Transverse speed of sound, Grüneisen parameter, heat capacity at 300 K and lattice parameter c for crystals of space group I-42d that contain selenium: calculated values

Below, the transverse speed of sound, Grüneisen parameter, heat capacity at 300 K and lattice parameter c are listed for 8 crystals of space group I-42d that contain selenium. These values were obtained from calculations with PBEsol in VASP 6.6.1.

| crystal | transverse speed of sound (km/s) | Grüneisen parameter at 300 K | isobaric heat capacity at 300 K (J/(K·mol of atoms)) | c (Å) |
|---|---|---|---|---|
| Mg2TeSe | 1.92 | 0.35 | 23.3 | 12.32 |
| LiTlSe2 | 1.40 | 0.48 | 23.3 | 12.03 |
| GaAgSe2 | 1.80 | 0.53 | 23.9 | 11.11 |
| InCuSe2 | 1.97 | 0.76 | 24.0 | 11.61 |
| TlCuSe2 | 1.64 | 0.77 | 24.2 | 11.78 |
| AlCuSe2 | 2.47 | 0.79 | 23.0 | 11.04 |
| GaCuSe2 | 2.34 | 0.90 | 23.8 | 11.08 |
| CuBSe2 | 3.00 | 1.13 | 21.4 | 9.65 |

The lattice parameter c ranges from 9.65 Å for CuBSe2 to 12.32 Å for Mg2TeSe. Where the Grüneisen parameter is larger, the lattice parameter c is mostly smaller. An exception is seen with TlCuSe2 and GaAgSe2: TlCuSe2 has the larger Grüneisen parameter (0.77 against 0.53), yet its lattice parameter c (11.78 Å) is larger than that of GaAgSe2 (11.11 Å). The mean lattice parameter c is 11.03 Å among the 5 crystals that contain copper and 11.82 Å among the others. When one element is exchanged for heavier members of the same group, as in AlCuSe2 11.04 Å, GaCuSe2 11.08 Å, InCuSe2 11.61 Å, TlCuSe2 11.78 Å, the lattice parameter c rises at each step.